What follows is a table of 9 point defects in crystals that contain oxygen. For each, the gap between filled and empty levels and maximum shift of a host atom come from calculations with PBEsol, carried out in the unnamed code.

```
crystal    crystal structure                                               defect  gap between filled and empty levels (eV)  max. shift of a host atom (Å)
K2NbSbO6                Pmm2            O vacancy (site 5 of 5), cell of 39 atoms                                      0.00                           0.06
Mg3MnO4                 C2/m  O vacancy (next to 5 Mg and 1 Mn), cell of 31 atoms                                      0.63                           0.11
AgMo2BiO8                I-4                    Cu interstitial, cell of 25 atoms                                      0.00                           0.12
ZrHf3O8                P-4m2                    Zr interstitial, cell of 49 atoms                                      1.03                           0.20
AlGa3O6                   Cm           Ga vacancy (site 3 of 3), cell of 29 atoms                                      0.00                           0.20
KClO3                 P2_1/m            O vacancy (2-fold site), cell of 39 atoms                                      3.47                           0.21
Ba2ZrTiO6               Pmm2                         Ti vacancy, cell of 39 atoms                                      0.00                           0.28
CaFeSeO                 Pnma                         Ca vacancy, cell of 31 atoms                                      0.00                           0.38
Rb3As5O9                P31m                         Rb vacancy, cell of 33 atoms                                      0.00                           0.43
```

Among these crystals, no consistent link between the gap between filled and empty levels and the maximum shift of a host atom stands out. The largest maximum shift of a host atom belongs to the Rb vacancy in Rb3As5O9 (0.43 Å), while the O vacancy in K2NbSbO6 has the smallest (0.06 Å).